Table of band gap and volume per atom for crystals that contain tellurium

We calculated the band gap and volume per atom of 7 crystals that contain tellurium. The method was r2SCAN+D3(BJ). The program was the unnamed code. The results are collected in the table below. The mean atomic mass is not a calculated result. It follows directly from the chemical formula.

| crystal | band gap (eV) | volume per atom (Å³) | mean atomic mass (u) |
|---|---|---|---|
| ZnCd3Te4 (P-43m) | 1.333 | 32.868 | 114.13 |
| W2MoTe3Se3 (Cm) | 0.947 | 22.849 | 120.37 |
| AgHgAsTe3 (Cc) | 0.865 | 29.404 | 127.70 |
| Ga4Te3Se (P3m1) | 0.764 | 28.968 | 92.58 |
| TiSn2TeSeS4 (Cm) | 0.000 | 24.513 | 68.90 |
| InBiTe2S (R3m) | 0.000 | 29.691 | 122.21 |
| PtTe2 (CdI2 type) | 0.000 | 24.805 | 150.09 |

Does the band gap depend on the volume per atom here? The table gives no clear sign of it. Let us start with the volume per atom. ZnCd3Te4 has the largest volume per atom in the table, at 32.868 Å³. W2MoTe3Se3 has the smallest, at 22.849 Å³. Not every crystal here has been made. Some exist only on paper, and calculations of this kind cannot tell us which ones can be.